Computed values for films that contain aluminium: ionisation energy and minimum direct gap

Below, the ionisation energy and minimum direct gap of 9 films that contain aluminium are shown. These values were obtained from PBE calculations in GPAW.

```
crystal,crystal structure,film,ionisation energy (eV),minimum direct gap (eV)
AlIn4As5(010),Cm,8.6 Å,5.001,1.0
AlN(110),rock salt,12.9 Å,4.569,1.2
Al2GaSbAs2(010),Cm,8.4 Å,5.082,1.2
Al2GaAs3(100),Imm2,10.2 Å,5.198,1.3
Al4N3F3(100),C2,12.3 Å,4.725,1.6
Al2In2AsP3(11-20),–,"8 Å, As at the surface",5.397,1.7
Al2Ga3N5(110),–,"8 Å, Al at the surface",5.334,1.9
Al4SiO8(001),C2/m,22.3 Å,6.510,2.6
AlPO4(001),P2_1,4.5 Å,8.232,5.5
```

At the top of the range in minimum direct gap stands AlPO4(001), with 5.5 eV. At the bottom stands AlIn4As5(010), with 1.0 eV. A tendency is seen between ionisation energy and minimum direct gap. Where the ionisation energy is higher, the minimum direct gap is mostly larger too. Against this tendency, the minimum direct gap of Al2GaSbAs2(010) (1.2 eV) is smaller than that of Al4N3F3(100) (1.6 eV), although Al2GaSbAs2(010) has a higher ionisation energy (5.082 eV against 4.725 eV). Averaged over the 4 crystals that contain arsenic, the minimum direct gap is 1.3 eV. Averaged over the others, it is 2.6 eV.